Crystals that contain manganese: maximum zone-centre phonon frequency without LO shift and elastic constant C44

The 9 crystals that contain manganese in the table below were treated with PET-OMat-S in UPET, and their calculated maximum zone-centre phonon frequency without LO shift and elastic constant C44 are listed. These calculations cannot establish whether every crystal considered here can actually be synthesised. Some are known only as hypothetical structures.

| crystal | structure | max. phonon at Γ, no LO shift (cm⁻¹) | C44 (GPa) |
|---|---|---|---|
| Mn2PdPt | P4/mmm | 231.21 | 82 |
| Sr2HfMnO6 | P4/mmm | 700.37 | 84 |
| MnFe4Ni3Pt2 | P4mm | 266.12 | 116 |
| V2MnCoSb2 | R3m | 293.42 | 71 |
| MnFe2Co | P3m1 | 273.76 | 114 |
| BaHfMn2O6 | R3 | 593.00 | 40 |
| MnRu | CsCl type | 221.44 | 143 |
| Hf2MnZnO6 | R3 | 641.52 | 29 |
| MnGaPtOs | F-43m | 225.41 | 111 |

A higher elastic constant C44 is, on the whole, accompanied by a lower maximum zone-centre phonon frequency without LO shift. This tendency is not without exceptions. Sr2HfMnO6 has a higher elastic constant C44 than V2MnCoSb2 (84 GPa against 71 GPa), yet its maximum zone-centre phonon frequency without LO shift is higher (700.37 cm⁻¹ against 293.42 cm⁻¹). The same holds for MnFe4Ni3Pt2 relative to MnGaPtOs. Although the elastic constant C44 of MnFe4Ni3Pt2 (116 GPa) is higher than that of MnGaPtOs (111 GPa), the maximum zone-centre phonon frequency without LO shift of MnFe4Ni3Pt2 (266.12 cm⁻¹) is higher than that of MnGaPtOs (225.41 cm⁻¹). The 3 crystals that contain oxygen have a mean elastic constant C44 of 51 GPa, compared with 106 GPa for the remainder. Of the crystals considered, MnRu has the highest elastic constant C44, at 143 GPa, whereas Hf2MnZnO6, at 29 GPa, has the lowest.